Here are 10 point defects in crystals that contain molybdenum with their maximum shift of a host atom, density of states near the Fermi level and outward shift of the neighbours. Every value comes from a GFN1-xTB calculation in tblite.

\begin{tabular}{lrrrrr}
\hline
crystal & crystal structure & defect & max. shift of a host atom (Å) & DOS within 0.4 eV of the Fermi level (states/eV per atom) & mean outward shift of neighbours (Å) \\
\hline
NbW2MoS8 & P-6m2 & S vacancy (site 3 of 4), cell of 35 atoms & 0.1 & 0.26 & -0.10 \\
NbWMo2S8 & Pmm2 & S-on-Mo antisite (site 1 of 2), cell of 24 atoms & 0.3 & 0.44 & -0.02 \\
NbMo3S8 & Pmm2 & Nb-on-Mo antisite (site 3 of 3), cell of 24 atoms & 0.0 & 0.51 & -0.02 \\
NbMoS4 & P-3m1 & Mo vacancy, cell of 35 atoms & 0.4 & 0.55 & -0.02 \\
MoS3 & Imma & Mo-on-S antisite (2-fold site), cell of 32 atoms & 0.6 & 0.58 & 0.03 \\
VWMo2S8 & Cm & W-on-Mo antisite (site 1 of 2), cell of 24 atoms & 0.0 & 0.42 & -0.02 \\
TaMo3Se2S6 & Pm & S vacancy (site 5 of 6), cell of 23 atoms & 0.2 & 0.37 & -0.13 \\
TaMo3Se8 & P-6m2 & Se vacancy (site 3 of 4), cell of 35 atoms & 0.3 & 0.33 & -0.21 \\
NbMo3Se3S5 & P3m1 & Se vacancy (site 1 of 3), cell of 35 atoms & 0.2 & 0.33 & -0.16 \\
TaWMo2Se8 & P-6m2 & W-on-Mo antisite, cell of 36 atoms & 0.0 & 0.29 & -0.04 \\
\hline
\end{tabular}

Looking at density of states near the Fermi level, the range runs from 0.26 states/eV per atom for the S vacancy in NbW2MoS8 up to 0.58 states/eV per atom for the Mo-on-S antisite in MoS3. Crystals with a higher density of states near the Fermi level tend to have a larger outward shift of the neighbours as well, though not in every case. Compare the Se vacancy in TaMo3Se8 and the S vacancy in NbW2MoS8. The density of states near the Fermi level of the Se vacancy in TaMo3Se8 is higher (0.33 states/eV per atom against 0.26 states/eV per atom), but its outward shift of the neighbours is smaller (-0.21 Å against -0.10 Å). The mean density of states near the Fermi level is 0.33 states/eV per atom for the 4 crystals that contain selenium and 0.46 states/eV per atom for all the others.